**Calculated distance to the site's neighbours and change in volume per atom for point defects in crystals that contain boron**

Below you will find 8 point defects in crystals that contain boron. Their distance to the site's neighbours and change in volume per atom were calculated with PBE, and VASP 6.6.1 was the program used.

| crystal | crystal structure | defect | mean distance to neighbours (Å) | change in volume (%) |
|---|---|---|---|---|
| InB2P3 | R3 | 12.5% Sn | 2.5888 | 7.8 |
| LaB5C | P4mm | P-doped, cell of 28 atoms | 1.9105 | 4.6 |
| AlGaB2N4 | P3m1 | Cd-doped, cell of 32 atoms | 2.0823 | 2.2 |
| CaPtB2O6 | R-3 | 12.5% Si | 1.6790 | 1.8 |
| Al4B4Sb5As3 | P3m1 | Se-doped, cell of 48 atoms | 2.6779 | 1.2 |
| AlGa2B2P5 | R3m | Si-doped, cell of 30 atoms | 2.3266 | 0.1 |
| LuNi2B2C | I4/mmm | 10% Fe | 2.0164 | -0.2 |
| AlB4Sb5 | R3m | Se-doped, cell of 30 atoms | 2.2758 | -0.9 |

It is worth checking whether change in volume per atom and distance to the site's neighbours are related. For these crystals, no clear link can be seen. Of the crystals listed, 4 contain aluminium. Their mean change in volume per atom is 0.7 %, while the others have a mean of 3.5 %.